**Electron affinity and band gap for films with (100) faces**

The values in the table are not measured but calculated: electron affinity and band gap for 7 films with (100) faces, obtained with PBE in GPAW. Before these calculations, the structures were relaxed with a different method, PBEsol.

\begin{tabular}{lrrrr}
\hline
crystal & crystal structure & film & electron affinity (eV) & band gap (eV) \\
\hline
Ga2InP3(100) & Imm2 & 7.9 Å & 4.03 & 1.3 \\
Ga5As3P2(100) & Imm2 & 5.9 Å & 4.79 & 0.3 \\
ZrO2(100) & P4\_2/nmc & 14.3 Å & 2.54 & 3.3 \\
In3AsPN(100) & Imm2 & 4.0 Å & 4.15 & 0.5 \\
ZnO(100) & P4\_2/mnm & 11.0 Å & 4.62 & 1.0 \\
LiCuBr2(100) & Pmn2\_1 & 8.0 Å & 2.97 & 2.1 \\
Ga2InAs2P(100) & I-4m2 & 4.0 Å & 3.77 & 1.2 \\
\hline
\end{tabular}

If we order the crystals by band gap, the electron affinity mostly falls along the list. Not every pair follows this. Although Ga2InP3(100) has a larger band gap than Ga2InAs2P(100) (1.3 eV against 1.2 eV), its electron affinity is larger (4.03 eV against 3.77 eV).